Using the unnamed code at the HSE06 level, I obtained the mean nearest-neighbour distance and density of states near the Fermi level for 16 crystals that contain tantalum, as tabulated below. Note on the mass column: these values follow from the formulas and were not computed.

```
crystal,mean nearest-neighbour distance (Å),mean atomic mass (u),DOS within 0.2 eV of the Fermi level (states/eV per atom)
ZrTa2MoSi2 (Fmm2),2.6064,100.87,0.439
Ta4Al3 (P6/mmm),2.6428,114.96,0.582
Ta2Ru (I4/mmm),2.7529,154.32,0.583
TaAu3 (P4/mmm),2.8787,192.96,0.445
TaCu5 (C2/m),2.5616,83.11,0.308
Ta5NbC3 (P31m),2.1803,114.85,0.213
TaW2CN2 (Cm),2.1747,98.11,0.265
TaPd (P4/nmm),2.6864,143.69,0.359
TaMo3 (Fm-3m),2.7461,117.20,0.388
ZrHfTa2Si2 (Fmm2),2.6631,114.63,0.442
Ta2C (Pnnm),2.1532,124.64,0.173
HfTaC2 (R-3m),2.2528,95.87,0.231
TaAg5 (C2/m),2.8098,120.05,0.358
HfTaGe (I4/mmm),2.7569,144.02,0.324
TaAl2W5 (P-4m2),2.5672,144.26,0.239
TaGe (P2_13),2.5808,126.79,0.271
```

In terms of density of states near the Fermi level, Ta2Ru (0.583 states/eV per atom) and Ta2C (0.173 states/eV per atom) mark the two ends of the set. I observe a tendency for the density of states near the Fermi level to increase along with the mean nearest-neighbour distance, with some exceptions. An exception: TaAg5 has a larger mean nearest-neighbour distance than Ta4Al3 (2.8098 Å against 2.6428 Å), yet its density of states near the Fermi level of 0.358 states/eV per atom is lower than the 0.582 states/eV per atom of Ta4Al3. HfTaGe is a further exception: its mean nearest-neighbour distance is larger than that of ZrTa2MoSi2 (2.7569 Å against 2.6064 Å), yet its density of states near the Fermi level is lower than that of ZrTa2MoSi2 (0.324 states/eV per atom against 0.439 states/eV per atom). ZrTa2MoSi2 and TaGe have nearly the same mean nearest-neighbour distance (2.6064 Å and 2.5808 Å) but clearly different densities of states near the Fermi level (0.439 states/eV per atom and 0.271 states/eV per atom).

Some of these crystals exist only on paper, and calculations like mine do not show whether all of them can be made.